For 13 crystals of space group P31m, the shear modulus and mean nearest-neighbour distance have been calculated with MACE-MPA-0+D3(BJ), using MACE 0.3.16. The results are collected in the table below.

| crystal | shear modulus (GPa) | mean nearest-neighbour distance (Å) |
|---|---|---|
| Ga3In9Te2Se9S | 14 | 2.619 |
| Hf3Se5S | 27 | 2.601 |
| Al2GaIn9Se12 | 16 | 2.609 |
| Ga9In3TeSe2S9 | 21 | 2.436 |
| AlGa9In2Se3S9 | 22 | 2.384 |
| Al3GaIn2N6 | 88 | 1.935 |
| SiGeBi2Te6 | 16 | 2.639 |
| AlGa2In9Se12 | 16 | 2.609 |
| B6As5N | 84 | 1.879 |
| Al4TeSe2S | 16 | 2.427 |
| Ga9In3Te2SeS9 | 20 | 2.446 |
| AlIn2Si3C3N3 | 96 | 1.879 |
| Ga3In9TeSe9S2 | 15 | 2.603 |

Where the shear modulus is higher, the mean nearest-neighbour distance is usually smaller. This does not hold for Hf3Se5S and Al4TeSe2S. The shear modulus is 27 GPa for Hf3Se5S and 16 GPa for Al4TeSe2S, while the mean nearest-neighbour distance is 2.601 Å and 2.427 Å, so the mean nearest-neighbour distance of Hf3Se5S is larger.